# Crystals of space group P3m1: formation energy, elastic constant C44 and mean nearest-neighbour distance

The table lists formation energy, elastic constant C44 and mean nearest-neighbour distance for 16 crystals of space group P3m1, calculated with PBE+D3(BJ) in the unnamed code.

```
crystal    formation energy (eV/atom)  C44 (GPa)  mean nearest-neighbour distance (Å)
Ca2BrCl3                      −2.4858          5                                2.768
Zr2SeS3                       −1.5941         13                                2.577
Sc2TeSe                       −1.2598         27                                2.769
ZrTeSe                        −1.1142         18                                2.749
HfSnSe2S2                     −0.9717          9                                2.610
ZrHf3P4I4                     −0.9221         14                                2.679
Ti2Te3Se                      −0.6844          8                                2.698
ScInSiS                       −0.6264         18                                2.560
SiSeS                         −0.5185         12                                2.372
Sn3SeS5                       −0.5094         11                                2.603
Ga4TeSe2S                     −0.5048         10                                2.467
Sn2SeS3                       −0.4925         11                                2.612
Ga4Te2SeS                     −0.4278         10                                2.495
Re2SeS3                       −0.3317         23                                2.412
Bi2TeSe                       −0.2725         34                                3.029
PtSnTe4                       −0.2504         10                                2.838
```

Between the elastic constant C44 and the formation energy of these crystals no clear connection appears.

Some of these crystals exist only on paper. Calculations like these do not tell whether all of them can be made.